## Debye temperature, Poisson's ratio and longitudinal speed of sound across a set of crystals of space group Pm that contain oxygen

Below are Debye temperature, Poisson's ratio and longitudinal speed of sound for 20 crystals of space group Pm that contain oxygen. Every value is a calculated result. The calculations used MACE-MPA-0 and were run in MACE 0.3.16.

| crystal | elastic Debye temperature (K) | Poisson's ratio | longitudinal speed of sound (km/s) |
|---|---|---|---|
| CuSiH2O4 | 608.09 | 0.207 | 6.07 |
| TiSi2GeO8 | 914.24 | 0.227 | 9.74 |
| Si2GeSnO8 | 790.42 | 0.245 | 8.73 |
| HfSi2GeO8 | 750.10 | 0.245 | 8.28 |
| HfSiGe2O8 | 676.20 | 0.252 | 7.63 |
| ZrSi2GeO8 | 811.95 | 0.253 | 9.10 |
| Y2Tl2S3O | 191.03 | 0.273 | 3.02 |
| CdSiH2O4 | 581.93 | 0.281 | 6.51 |
| SiGePb2O8 | 458.42 | 0.291 | 5.76 |
| Hf2WMoO10 | 196.69 | 0.295 | 2.88 |
| La2YScO6 | 347.91 | 0.302 | 5.04 |
| Ca4SeS3O12 | 409.34 | 0.309 | 5.70 |
| TaNbV2O10 | 449.85 | 0.313 | 6.17 |
| Ba2Sc4ZrNbO12 | 472.90 | 0.321 | 6.49 |
| MgSc2Al2CdO8 | 534.24 | 0.344 | 7.42 |
| Mg3Cd5O8 | 308.48 | 0.366 | 4.94 |
| ScAl2InCd2O8 | 401.25 | 0.370 | 6.10 |
| Al3InO6 | 427.94 | 0.381 | 6.50 |
| Y2Ti4AgAuO12 | 334.80 | 0.387 | 5.34 |
| Mg3Hg5O8 | 208.74 | 0.397 | 3.76 |

- In this table, a higher longitudinal speed of sound tends to go with a higher Debye temperature. The tendency has exceptions.
- Compare Al3InO6 with CuSiH2O4. The longitudinal speed of sound is 6.50 km/s for Al3InO6 and 6.07 km/s for CuSiH2O4, so it is higher for Al3InO6. The Debye temperature is 427.94 K for Al3InO6 and 608.09 K for CuSiH2O4, which is lower for Al3InO6.
- The series TiSi2GeO8 914.24 K, ZrSi2GeO8 811.95 K, HfSi2GeO8 750.10 K replaces one element by the next one down its group. Each step lowers the Debye temperature.
- The Debye temperature ranges from 191.03 K for Y2Tl2S3O to 914.24 K for TiSi2GeO8.
- The 6 crystals that contain germanium have a mean Debye temperature of 733.56 K. The other crystals have a mean Debye temperature of 390.94 K.